For 17 crystals that contain yttrium, effective hole mass and band gap were calculated with LDA, using SIESTA 5.4.2. The results are collected below. The geometries come from a prior relaxation with PBEsol. Unlike the other values, the mean atomic mass comes directly from the formula.

| crystal | hole mass (mₑ) | band gap (eV) | mean atomic mass (u) |
|---|---|---|---|
| Y2Si2O7 (C2/m) | 2.5 | 4.8 | 31 |
| YAlGaInO6 (R3) | 2.1 | 2.8 | 40 |
| YTaO4 (P2_1) | 1.8 | 3.0 | 56 |
| Y2TaNbO8 (C2) | 1.8 | 3.5 | 48 |
| YNbO4 (P2/c) | 1.7 | 3.3 | 41 |
| YScSi3N4O3 (Cmm2) | 1.4 | 2.4 | 27 |
| Y2Sc2GaInN6 (C2) | 0.9 | 1.0 | 45 |
| Ca2YInSe5 (Cmc2_1) | 0.7 | 1.3 | 75 |
| YSc2Ga3N6 (Cm) | 0.7 | 0.8 | 39 |
| Sr2YInSe5 (Cmc2_1) | 0.5 | 1.2 | 86 |
| Y4GaN5 (R-3m) | 0.5 | 0.4 | 50 |
| Y2InN3 (C2/m) | 0.5 | 1.5 | 56 |
| Y2ScInN4 (R3m) | 0.4 | 0.7 | 49 |
| YSc4InN6 (Pm) | 0.4 | 0.4 | 39 |
| YInPb2Se5 (Cmc2_1) | 0.4 | 1.2 | 113 |
| YSc2InN4 (I-4m2) | 0.3 | 0.6 | 44 |
| Y2Se3 (P-3m1) | 0.3 | 1.0 | 83 |

Averaged over the 6 crystals that contain oxygen, the band gap is 3.3 eV. For the remaining crystals it is 0.9 eV. For most crystals, the larger the effective hole mass, the larger the band gap. Y4GaN5 and Y2Se3 go against this. Y4GaN5 has the larger effective hole mass (0.5 mₑ against 0.3 mₑ), yet its band gap, 0.4 eV, is smaller than that of Y2Se3, 1.0 eV. Y2Sc2GaInN6 and Y2InN3 also run against the trend. The effective hole mass of Y2Sc2GaInN6 is larger (0.9 mₑ against 0.5 mₑ), but the band gap of Y2Sc2GaInN6, 1.0 eV, is smaller than the 1.5 eV found for Y2InN3. Band gaps calculated with LDA are usually smaller than measured ones. Calculations of this kind do not show whether all of these crystals can be made. Some exist only on paper.